## Lattice parameter a, density and band gap of crystals with the wurtzite structure that contain nitrogen

The table below has 6 crystals with the wurtzite structure that contain nitrogen in it. The columns are lattice parameter a, density and band gap. None of it is measured. It all comes from PW91 runs in VASP 6.6.1.

```
crystal  a (Å)  density (g/cm³)  band gap (eV)
TaN      3.158             12.3            0.0
InN      3.582              6.7            0.0
NbN      3.208              6.6            0.0
GaN      3.217              5.9            1.7
BN       2.554              3.5            5.2
AlN      3.127              3.2            4.1
```

Which crystal has the largest lattice parameter a? That's InN, at 3.582 Å. The smallest belongs to BN, at 2.554 Å. The lattice parameter a and the band gap mostly pull in opposite directions. The crystals with the larger lattice parameter a tend to have the smaller band gap. But look at GaN and TaN. GaN has the larger lattice parameter a, 3.217 Å against 3.158 Å. Yet its band gap is larger: 1.7 eV against 0.0 eV. In the series BN 2.554 Å, AlN 3.127 Å, GaN 3.217 Å, InN 3.582 Å, only one element changes, going down the group. And the lattice parameter a climbs every step of the way. TaN and AlN have nearly equal lattice parameters a, 3.158 Å and 3.127 Å. Their band gaps differ clearly, 0.0 eV and 4.1 eV.